# Crystals of four elements, calculated mean nearest-neighbour distance, formation energy and density

We ran revPBE+D3(BJ) calculations in SIESTA for 9 crystals of four elements. The table shows the resulting mean nearest-neighbour distance, formation energy and density. Mean atomic masses were not calculated. They were taken from the formulas.

\begin{tabular}{lrrrr}
\hline
crystal & mean nearest-neighbour distance (Å) & formation energy (eV/atom) & mean atomic mass (u) & density (g/cm³) \\
\hline
Cs2SnPbBr6 (P4/mmm) & 3.15 & -1.7341 & 107.12 & 4.43 \\
CsPbI2Br (Pmmm) & 3.28 & -1.6112 & 134.76 & 5.12 \\
CsPbI2Br (P4/mmm) & 3.30 & -1.6064 & 134.76 & 4.80 \\
Cs2AgSbCl6 (Fm-3m) & 2.91 & -1.5773 & 70.81 & 3.74 \\
BaMgTeSe (R3m) & 2.99 & -1.5075 & 92.05 & 5.10 \\
K2AgSbCl6 (Fm-3m) & 2.88 & -1.4511 & 52.05 & 2.88 \\
Cs2IBrO6 (Cm) & 2.08 & -0.9786 & 56.86 & 4.61 \\
In8Te2Se3S3 (P3m1) & 2.68 & -0.4835 & 94.18 & 5.39 \\
BiSbTe2Se (R3m) & 3.03 & -0.2685 & 132.98 & 7.16 \\
\hline
\end{tabular}

The highest formation energy in the table belongs to BiSbTe2Se, at -0.2685 eV/atom. The lowest belongs to Cs2SnPbBr6, at -1.7341 eV/atom. A larger mean nearest-neighbour distance mostly goes with a lower formation energy here. The tendency does not hold for BiSbTe2Se compared with K2AgSbCl6. BiSbTe2Se has the larger mean nearest-neighbour distance, 3.03 Å against 2.88 Å. Its formation energy of -0.2685 eV/atom is still higher than the -1.4511 eV/atom of K2AgSbCl6. The mean formation energy is -0.7532 eV/atom for the 3 crystals that contain selenium. It is -1.4931 eV/atom for all other entries.